Calculated values of band gap and volume per atom for crystals of space group C2/c

The table below lists the band gap and volume per atom of 6 crystals of space group C2/c, as they were calculated with PBE in GPAW. It is common for PBE to overestimate volumes slightly, so the densities obtained were expected to be slightly low.

<table>
<tr><th>crystal</th><th>band gap (eV)</th><th>volume per atom (Å³)</th></tr>
<tr><td>Ta2NbC3</td><td>0.00</td><td>11.2</td></tr>
<tr><td>BiVO4</td><td>0.94</td><td>12.7</td></tr>
<tr><td>SbAsO5</td><td>1.93</td><td>14.0</td></tr>
<tr><td>NaLiC2</td><td>3.48</td><td>15.0</td></tr>
<tr><td>NaLiSi2</td><td>0.56</td><td>26.0</td></tr>
<tr><td>NaLiGe2</td><td>0.21</td><td>26.9</td></tr>
</table>

The largest volume per atom in the table was that of NaLiGe2, 26.9 Å³, and the smallest was that of Ta2NbC3, 11.2 Å³. No clear relation between the band gap and the volume per atom appeared in this table.